**Record of density and volume per atom for crystals that contain silicon**

This entry records the density and volume per atom of 20 crystals that contain silicon. The values came from MACE-MPA-0 calculations run in MACE. Mean atomic mass was not a result of the runs. It was worked out from each formula.

```
crystal             density (g/cm³)  volume per atom (Å³)  mean atomic mass (u)
SiGe2Pb (Pmm2)                5.959                  26.5                    95
BaSi2 (P4_132)                4.226                  25.3                    64
Si14Ge4SnC (P1)               3.304                  20.5                    41
Si3CO8 (Fmm2)                 1.976                  15.7                    19
CoPt2Si6 (Immm)               7.479                  15.2                    69
PtIr3Si3Ge (Pm)              12.823                  15.0                   116
Ti2WSi2Ge4 (C2)               7.699                  15.0                    70
TiRu6Si3Ge3 (P3m1)            8.179                  14.9                    74
V4Ni4Si3Pb (P-43m)            6.837                  14.8                    61
NiPd2PtSi4 (P-1)              8.445                  14.2                    72
CoPtSiGe (P2_1)              10.492                  14.0                    89
Ni2PdRuSi2Ge2 (Pm)            7.857                  13.9                    66
Ti4Ni3IrSi4 (Pm)              6.824                  13.6                    56
WMoSi4 (Cmmm)                 8.018                  13.5                    65
Co3NiSi8 (R-3m)               4.878                  13.1                    38
FeWSi2 (Amm2)                 9.444                  13.0                    74
VSi4SnC4 (Imm2)               4.233                  12.9                    33
La3Si2N3O4 (Immm)             6.620                  12.1                    48
SiGe2SnO8 (Pmmm)              5.788                  10.0                    35
SiGe2SnO8 (Pmm2)              5.812                  10.0                    35
```

In most cases, a crystal with a higher mean atomic mass also showed a higher density. One case ran the other way: SiGe2Pb, with the higher mean atomic mass (95 u against 65 u for WMoSi4), had a density of 5.959 g/cm³, lower than the 8.018 g/cm³ of WMoSi4. The volume per atom of SiGe2Pb was 26.5 Å³, that of WMoSi4 13.5 Å³. This larger volume outweighed the heavier atoms of SiGe2Pb, so SiGe2Pb came out less dense. Density being mean atomic mass over volume per atom, nothing else was needed to explain it. Another exception was found for BaSi2 and SiGe2SnO8 (Pmm2). BaSi2 showed a higher mean atomic mass than SiGe2SnO8 (Pmm2), 64 u against 35 u, while its density was lower, 4.226 g/cm³ against 5.812 g/cm³. Although the atoms of BaSi2 were heavier on average, it was the less dense of the two. Its volume per atom was 25.3 Å³, compared with 10.0 Å³ for SiGe2SnO8 (Pmm2), and density is mean atomic mass divided by volume per atom. That explained it fully. The density ranged from 1.976 g/cm³ for Si3CO8 up to 12.823 g/cm³ for PtIr3Si3Ge.